Below are the minimum direct gap, ionisation energy and electron affinity for 11 films with (11-20) faces. All values were calculated with HSE06 using VASP 6.6.1. Before these calculations, the structures had been relaxed with another method, LDA.

<table>
<tr><th>crystal</th><th>crystal structure</th><th>film</th><th>minimum direct gap (eV)</th><th>ionisation energy (eV)</th><th>electron affinity (eV)</th></tr>
<tr><td>Sr2CaF6(11-20)</td><td>P-3m1</td><td>7.9 Å</td><td>7.21</td><td>8.13</td><td>0.91</td></tr>
<tr><td>Li5Br2Cl3(11-20)</td><td>R-3m</td><td>3.6 Å</td><td>5.93</td><td>7.51</td><td>1.58</td></tr>
<tr><td>ScAlN2(11-20)</td><td>P-6m2</td><td>3.5 Å</td><td>2.18</td><td>4.28</td><td>2.10</td></tr>
<tr><td>CaBe2As2(11-20)</td><td>P-3m1</td><td>9.5 Å</td><td>2.08</td><td>4.32</td><td>2.71</td></tr>
<tr><td>ZnS(11-20)</td><td>R3m</td><td>5.6 Å</td><td>4.03</td><td>6.81</td><td>2.93</td></tr>
<tr><td>Al2PN(11-20)</td><td>P3m1</td><td>6.9 Å</td><td>2.48</td><td>5.74</td><td>3.26</td></tr>
<tr><td>Si(11-20)</td><td>P6_3/mmc</td><td>11.4 Å, H-capped</td><td>2.00</td><td>5.03</td><td>3.27</td></tr>
<tr><td>GaInAsP(11-20)</td><td>R3m</td><td>4.0 Å</td><td>2.64</td><td>5.76</td><td>3.35</td></tr>
<tr><td>AlBAs2(11-20)</td><td>R3m</td><td>5.5 Å</td><td>1.17</td><td>4.69</td><td>3.63</td></tr>
<tr><td>Al3BAs4(11-20)</td><td>R3m</td><td>7.7 Å</td><td>1.71</td><td>5.58</td><td>4.04</td></tr>
<tr><td>Al2SbAs(11-20)</td><td>R3m</td><td>6.2 Å</td><td>0.65</td><td>5.48</td><td>4.88</td></tr>
</table>

On the whole, the ionisation energy is higher where the minimum direct gap is larger. Compare ScAlN2(11-20) with Al2SbAs(11-20). The minimum direct gap of ScAlN2(11-20) is larger (2.18 eV against 0.65 eV), while its ionisation energy is lower (4.28 eV against 5.48 eV). For the 5 crystals that contain aluminium, the ionisation energy averages 5.15 eV. The other crystals average 6.26 eV. At the top of the range of ionisation energy is Sr2CaF6(11-20) with 8.13 eV. At the bottom is ScAlN2(11-20) with 4.28 eV.